Calculations with PBEsol, performed in VASP, provide the band gap, surface energy and electron affinity of 10 films with (100) faces, which are shown in the table.

| crystal | crystal structure | film | band gap (eV) | surface energy (J/m²) | electron affinity (eV) |
|---|---|---|---|---|---|
| NaBF4(100) | Cmcm | 6.8 Å | 7.86 | 0.10 | 1.5 |
| HfO2(100) | rutile | 9.6 Å | 4.18 | 1.41 | 3.6 |
| AlH3(100) | Pnnm | 8.1 Å | 2.45 | 0.74 | 3.0 |
| LiSbBr2F2(100) | Pmn2_1 | 5.9 Å | 2.24 | 0.21 | 3.8 |
| Mg2Zn2HgSe5(100) | I-4m2 | 8.3 Å | 1.39 | 0.38 | 4.2 |
| AlIn2As3(100) | I-4m2 | 10.5 Å | 0.69 | 0.63 | 4.3 |
| NaAgO2(100) | C2/m | 11.2 Å | 0.66 | 0.25 | 4.9 |
| RbTlO(100) | P4/nmm | 12.7 Å | 0.54 | 0.13 | 3.0 |
| In5SbAs4(100) | I-4m2 | 6.6 Å | 0.16 | 0.55 | 4.5 |
| In3SbAs2(100) | I-4m2 | 6.6 Å | 0.16 | 0.52 | 4.5 |

The electron affinity and the band gap tend to move in opposite directions: most crystals with a larger electron affinity have a smaller band gap. Not every pair follows this rule. With 4.2 eV against 3.0 eV, Mg2Zn2HgSe5(100) has a larger electron affinity than RbTlO(100), but its band gap is larger: 1.39 eV compared with 0.54 eV. The electron affinity ranges from 1.5 eV for NaBF4(100) to 4.9 eV for NaAgO2(100). The 3 crystals that contain indium have a mean electron affinity of 4.4 eV, compared with 3.4 eV for the others.